The 7 point defects in crystals that contain selenium in the following table were each treated with B3LYP in VASP, and the table shows the calculated gap between filled and empty levels and maximum atomic spin moment. Structural relaxation was done beforehand, with r2SCAN.

```
crystal     crystal structure                               defect  gap between filled and empty levels (eV)  max. spin moment of an atom (μB)
Ga2CuAgSe4                I-4           Pd-doped, cell of 32 atoms                                     1.281                             0.579
Zn4CdTe4Se               Imm2           Sb-doped, cell of 50 atoms                                     1.343                             0.435
Mg2SeS                  P-4m2           As-doped, cell of 32 atoms                                     0.000                             0.327
BaAg2SnSe4               I222  Ag-on-Sn antisite, cell of 32 atoms                                     0.907                             0.155
ZnAlInSe4                 I-4           Cl-doped, cell of 35 atoms                                     1.144                             0.250
NbCu3Se4                P-43m           Re-doped, cell of 32 atoms                                     1.628                             1.306
Tl3AsSe3                  R3m           Ti-doped, cell of 28 atoms                                     1.645                             0.771
```

The maximum atomic spin moment ranges from 0.155 μB for the Ag-on-Sn antisite in BaAg2SnSe4 to 1.306 μB for Re-doped NbCu3Se4. As the maximum atomic spin moment becomes larger, the gap between filled and empty levels mostly becomes larger too, with some exceptions. Compare Pd-doped Ga2CuAgSe4 with Sb-doped Zn4CdTe4Se: Pd-doped Ga2CuAgSe4 has the larger maximum atomic spin moment (0.579 μB against 0.435 μB) but the smaller gap between filled and empty levels (1.281 eV against 1.343 eV).